### Crystals of two elements: calculated minimum direct gap, density and volume per atom

The minimum direct gap, density and volume per atom of 7 crystals of two elements were calculated with PBEsol, using the unnamed plane-wave code, and are collected in the table. Mean atomic masses were determined from the formulas and are not computed results.

```
crystal,structure,minimum direct gap (eV),mean atomic mass (u),density (g/cm³),volume per atom (Å³)
MgO,CsCl type,3.5,20,3.66,9.131
ZnF2,rutile,3.5,34,4.93,11.604
Nb2O5,I4/mmm,1.0,38,3.36,18.768
SiGe,P6_3mc,0.7,50,3.94,21.226
CdS,zinc blende,1.0,72,4.86,24.700
ZrSe2,P4_2/nmc,0.5,83,5.93,23.243
CdSe,R3m,0.5,96,5.65,28.130
```

ZrSe2 has the highest density in the table (5.93 g/cm³), and Nb2O5 the lowest density (3.36 g/cm³). Crystals with a higher density tend to have a higher mean atomic mass.

ZnF2 and SiGe run counter to this trend. The density is 4.93 g/cm³ for ZnF2 and 3.94 g/cm³ for SiGe, whereas the mean atomic mass is 34 u and 50 u, so that the mean atomic mass of ZnF2 is lower despite its higher density. Density equals the mean atomic mass divided by the volume per atom. For SiGe the heavier atoms are more than offset by the larger volume per atom, 21.226 Å³ against 11.604 Å³ for ZnF2, so SiGe is the less dense of the two. Although the density of ZnF2 (4.93 g/cm³) is close to that of CdS (4.86 g/cm³), the mean atomic mass is 34 u for ZnF2 and 72 u for CdS.